Below, defect formation energy, gap between filled and empty levels and outward shift of the neighbours for 12 point defects in crystals that contain gallium. All of it was calculated in the unnamed code at the r2SCAN level.

| crystal | crystal structure | defect | defect formation energy (eV) | gap between filled and empty levels (eV) | mean outward shift of neighbours (Å) |
|---|---|---|---|---|---|
| Ga2SbAs | P-4m2 | Ga-on-Sb antisite, cell of 32 atoms | 1.44 | 0.000 | -0.14 |
| GaAlP2 | I-42d | P-on-Ga antisite, cell of 32 atoms | 3.04 | 0.000 | 0.02 |
| AlGaCu2Se4 | I-4 | Cu-on-Al antisite, cell of 40 atoms | 2.17 | 0.000 | -0.02 |
| Ga4In3Sb6As | Cm | In vacancy (site 3 of 3), cell of 27 atoms | 2.44 | 0.000 | -0.42 |
| Al4Ga2Sb5As | P3m1 | Ga-on-Al antisite (site 3 of 4), cell of 36 atoms | 0.30 | 0.387 | 0.01 |
| AlGa7As8 | Pm | As-on-Ga antisite (site 5 of 5), cell of 32 atoms | 2.37 | 0.470 | 0.14 |
| Ga2Se3 | I4_1md | Se-on-Ga antisite, cell of 40 atoms | 4.53 | 0.758 | 0.19 |
| GaInSe2 | – | In-on-Ga antisite, sheet, cell of 48 atoms | -0.02 | 1.990 | 0.16 |
| InGaZnO4 | Imma | In-on-Ga antisite, cell of 28 atoms | 0.88 | 2.311 | 0.13 |
| Al2GaInN4 | P-42m | Al-on-In antisite, cell of 32 atoms | -3.30 | 2.504 | -0.20 |
| ZnGa2S4 | I-4 | S vacancy, cell of 34 atoms | 2.97 | 2.627 | -0.11 |
| ScGaO3 | Cm | Ga-on-Sc antisite (6-fold site), cell of 30 atoms | 4.57 | 3.419 | -0.09 |

Knowing the outward shift of the neighbours here tells you little about the defect formation energy.

We treat the defects as neutral, with energies for atoms exchanged with the pure elements.